**Table of minimum direct gaps for crystals that contain gallium**

The minimum direct gaps in this table rest on calculations with r2SCAN in VASP and cover 9 crystals that contain gallium. The geometries rest on a prior relaxation with PBEsol, a different method from the one used for the values. The formula gives the mean atomic mass directly. It is not an outcome of the calculations.

| crystal | structure | mean atomic mass (u) | minimum direct gap (eV) |
|---|---|---|---|
| ScGa2InO6 | P3m1 | 39.52 | 2.6 |
| Mg2Ga3InO8 | R-3m | 35.76 | 3.4 |
| Ga3SbP2 | Imm2 | 65.48 | 1.1 |
| AlGa4P5 | I-4m2 | 46.07 | 1.8 |
| Ga5CuSe8 | P-42m | 74.57 | 0.9 |
| Al2GaInS6 | P-3m1 | 43.09 | 1.6 |
| Al2GaInSb4 | Pmm2 | 90.69 | 1.0 |
| ScAl2GaN4 | P-42m | 28.08 | 3.9 |
| LiGaS2 | P3m1 | 35.20 | 1.1 |

As a rule, the minimum direct gap is smaller where the mean atomic mass is higher, with some exceptions. Compared with LiGaS2, AlGa4P5 has a higher mean atomic mass (46.07 u against 35.20 u) and still a minimum direct gap that is larger (1.8 eV against 1.1 eV). With mean atomic masses of 35.76 u and 35.20 u, Mg2Ga3InO8 and LiGaS2 are close in mean atomic mass. Their minimum direct gaps, 3.4 eV and 1.1 eV, are not.